For 15 point defects in crystals that contain aluminium, the table gives the maximum shift of a host atom and outward shift of the neighbours calculated with GFN1-xTB in tblite 0.8.0.

| crystal | crystal structure | defect | max. shift of a host atom (Å) | mean outward shift of neighbours (Å) |
|---|---|---|---|---|
| Al2AsP | P-4m2 | P-on-As antisite, cell of 32 atoms | 0.05 | -0.05 |
| Al4AsP3 | P-43m | As-on-P antisite, cell of 32 atoms | 0.05 | 0.05 |
| Al4As3P | Pmm2 | P-on-As antisite (site 1 of 2), cell of 32 atoms | 0.06 | -0.05 |
| Al2Ga3SbAs4 | Imm2 | Ga-on-Al antisite (next to 2 As and 2 Sb), cell of 30 atoms | 0.11 | 0.08 |
| AlGa4In3P8 | Pm | In-on-Ga antisite (site 2 of 4), cell of 32 atoms | 0.15 | 0.14 |
| Al2GaP3 | P3m1 | Ga-on-P antisite (next to 1 Al and 3 Ga), cell of 24 atoms | 0.19 | 0.06 |
| Al3Ga2As2P3 | Cm | P-on-Ga antisite (next to 3 As and 1 P), cell of 30 atoms | 0.28 | 0.05 |
| Al2In5P5N2 | Imm2 | P-on-N antisite (next to 2 Al and 2 In), cell of 28 atoms | 0.35 | 0.27 |
| Al3In2P5 | R3m | P vacancy (site 4 of 5), cell of 29 atoms | 0.60 | -0.14 |
| AlGa5As6 | C222 | As vacancy (next to 4 Ga), cell of 23 atoms | 0.69 | -0.27 |
| Al2GaIn2P5 | Pm | P vacancy (site 8 of 10), cell of 39 atoms | 0.74 | -0.40 |
| Al6As5P | Cm | As vacancy (site 3 of 5), cell of 23 atoms | 0.81 | -0.50 |
| GaAlAs2 | C222 | As vacancy (site 2 of 2), cell of 23 atoms | 0.92 | -0.26 |
| Al3GaSbAs3 | R3m | Ga vacancy, cell of 31 atoms | 1.08 | -0.43 |
| AlInP2 | R3m | Al vacancy, cell of 27 atoms | 2.21 | -0.69 |

The table shows a tendency for a larger maximum shift of a host atom to go along with a smaller outward shift of the neighbours. One exception is the P-on-N antisite in Al2In5P5N2: its maximum shift of a host atom is larger than that of the P-on-As antisite in Al2AsP (0.35 Å against 0.05 Å), yet its outward shift of the neighbours is larger (0.27 Å against -0.05 Å). Another such case involves the In-on-Ga antisite in AlGa4In3P8 and the As-on-P antisite in Al4AsP3. Although the maximum shift of a host atom of the In-on-Ga antisite in AlGa4In3P8 (0.15 Å) is larger than that of the As-on-P antisite in Al4AsP3 (0.05 Å), the outward shift of the neighbours of the In-on-Ga antisite in AlGa4In3P8 is larger, at 0.14 Å compared with 0.05 Å.